**Results for point defects in crystals that contain aluminium: distance to the site's neighbours and maximum gap near the Fermi level**

This section turns to 11 point defects in crystals that contain aluminium, whose distance to the site's neighbours and maximum gap near the Fermi level were computed with PBEsol as implemented in VASP and are listed in the table that follows.

| crystal | crystal structure | defect | mean distance to neighbours (Å) | max. gap near the Fermi level (eV) |
|---|---|---|---|---|
| AlGa4As5 | R3m | Ge-doped, cell of 30 atoms | 2.51 | 0.23 |
| AlIn2N3 | P3m1 | Cd-doped, cell of 24 atoms | 2.25 | 0.26 |
| Al2GaInAs3P | Amm2 | Hg-doped, cell of 32 atoms | 2.58 | 0.38 |
| Al4Sb3P | Pmm2 | Si-doped, +2% biaxial strain in the (001) plane, cell of 32 atoms | 2.48 | 0.58 |
| Sc3Al2N5 | I4/mmm | 20% O | 2.20 | 0.69 |
| AlGaO3 | Cm | 5.56% P | 2.19 | 0.95 |
| Al2Ga3InP6 | Pmm2 | 16.7% S | 2.38 | 1.09 |
| Al4GaP5 | I-4 | Ge-doped, cell of 30 atoms | 2.44 | 1.16 |
| GaAlN2 | Pmn2_1 | Si-doped, cell of 32 atoms | 1.78 | 2.97 |
| LaAl2BiO6 | R32 | Mg-doped, cell of 40 atoms | 2.16 | 3.10 |
| AlN | zinc blende | O-doped, cell of 54 atoms | 1.96 | 3.14 |

Broadly speaking, the distance to the site's neighbours falls as the maximum gap near the Fermi level rises in this set, so that crystals with a larger maximum gap near the Fermi level mostly show a smaller distance to the site's neighbours. An exception can be seen in Ge-doped Al4GaP5 compared with Sc3Al2N5 with 20% O, since Ge-doped Al4GaP5 has a larger maximum gap near the Fermi level (1.16 eV as opposed to 0.69 eV) but a larger distance to the site's neighbours (2.44 Å as opposed to 2.20 Å).

A further exception is found for Si-doped Al4Sb3P and Cd-doped AlIn2N3. Of the two, Si-doped Al4Sb3P has the larger maximum gap near the Fermi level (0.58 eV against 0.26 eV), yet its distance to the site's neighbours of 2.48 Å is larger than the 2.25 Å of Cd-doped AlIn2N3. The largest distance to the site's neighbours in the table is found for Hg-doped Al2GaInAs3P, namely 2.58 Å, and the smallest for Si-doped GaAlN2, namely 1.78 Å. The 4 crystals that contain nitrogen have a mean distance to the site's neighbours of 2.05 Å, while the remaining ones have a mean of 2.39 Å.